# Computed maximum atomic spin moment and density of states near the Fermi level for films that contain nickel

Here we look at 16 films that contain nickel. For each one, r2SCAN calculations in VASP gave the maximum atomic spin moment and density of states near the Fermi level shown in the table. The structures used here come from an earlier relaxation with PBEsol, a different method.

| crystal | crystal structure | film | max. spin moment of an atom (μB) | DOS within 0.2 eV of the Fermi level (states/eV per atom) |
|---|---|---|---|---|
| Ni2Au(0001) | – | 12 Å, Au at the surface | 0.71 | 1.154 |
| CoNi6(100) | C2/m | 14.9 Å | 1.92 | 1.094 |
| CoNi2Pt2(010) | Imm2 | 5.4 Å | 2.15 | 1.027 |
| CoNi2(0001) | P-3m1 | 18.0 Å | 1.92 | 0.981 |
| NiPd(001) | C2/m | 13.0 Å | 0.96 | 0.978 |
| NiCu(001) | C2/m | 15.4 Å | 0.56 | 0.936 |
| Co3Ni2Ru(110) | Pmmm | 4.1 Å | 2.00 | 0.931 |
| Co2NiPd(110) | Pmmm | 4.2 Å | 2.09 | 0.861 |
| NiPt(11-20) | WC type | 8.0 Å | 1.07 | 0.856 |
| FeNi2Pt(110) | Pmmm | 8.4 Å | 3.26 | 0.852 |
| InNi3(10-10) | P6_3/mmc | 9.1 Å | 0.59 | 0.847 |
| Fe5Ni2(100) | C2/m | 8.2 Å | 2.90 | 0.816 |
| AlCoNiRu(110) | F-43m | 6.1 Å | 1.76 | 0.752 |
| FeNi(001) | C2/m | 12.8 Å | 3.11 | 0.689 |
| AlNi3(111) | Cu3Au type | 8.1 Å | 0.43 | 0.625 |
| FeNiB2(010) | Pmc2_1 | 11.7 Å | 1.82 | 0.390 |

Sorting by density of states near the Fermi level does not sort the crystals by maximum atomic spin moment in any clear way, so the two seem unrelated in this table. Among these crystals, FeNiB2(010) has the lowest density of states near the Fermi level (0.390 states/eV per atom) and Ni2Au(0001) the highest (1.154 states/eV per atom). Compare NiCu(001) and Co3Ni2Ru(110): the density of states near the Fermi level is almost equal (0.936 states/eV per atom against 0.931 states/eV per atom), while the maximum atomic spin moment is 0.56 μB against 2.00 μB.